## Worked example: defect formation energy, maximum shift of a host atom and outward shift of the neighbours of point defects in crystals that contain indium

Here the defect formation energy, maximum shift of a host atom and outward shift of the neighbours of 9 point defects in crystals that contain indium are shown. Each value was calculated in MACE 0.3.16, with MACE-MPA-0 as the method.

```
crystal    crystal structure                                                                              defect  defect formation energy (eV)  max. shift of a host atom (Å)  mean outward shift of neighbours (Å)
LiInTe2                I-42d                                                        Te vacancy, cell of 31 atoms                         1.966                            0.8                                -0.138
In3As2P                 P3m1                                                         P vacancy, cell of 23 atoms                         1.780                            0.7                                -0.329
GaIn3Sb4                 R3m                                          In vacancy (site 1 of 3), cell of 31 atoms                         1.237                            0.4                                -0.362
Al2InBSb4               Pmm2                                                         B vacancy, cell of 31 atoms                        -0.650                            0.3                                 0.009
AlGaIn2O6              P-6m2                                          O vacancy (next to 1 Al), cell of 29 atoms                         5.029                            0.2                                 0.249
ScInO3                   R32                                                        In vacancy, cell of 39 atoms                         7.306                            0.2                                 0.182
Sc2InN3                P-3m1  N vacancy (next to 6 Sc), +3% biaxial strain in the (0001) plane, cell of 23 atoms                         4.031                            0.1                                 0.080
Sc2GaInO6                 R3                                   In-on-Sc antisite (site 1 of 2), cell of 40 atoms                         4.894                            0.1                                 0.053
Mg2In3Ag3              P-6m2                                   Ag-on-Mg antisite (site 2 of 2), cell of 24 atoms                         0.384                            0.1                                -0.012
```

When the crystals are compared in pairs, the one with the higher defect formation energy usually also has the larger outward shift of the neighbours. The trend does not hold everywhere. Compared with the B vacancy in Al2InBSb4, the P vacancy in In3As2P has a higher defect formation energy (1.780 eV against -0.650 eV), but its outward shift of the neighbours is smaller (-0.329 Å against 0.009 Å). The defects are neutral, and their energies are given for atoms exchanged with the pure elements.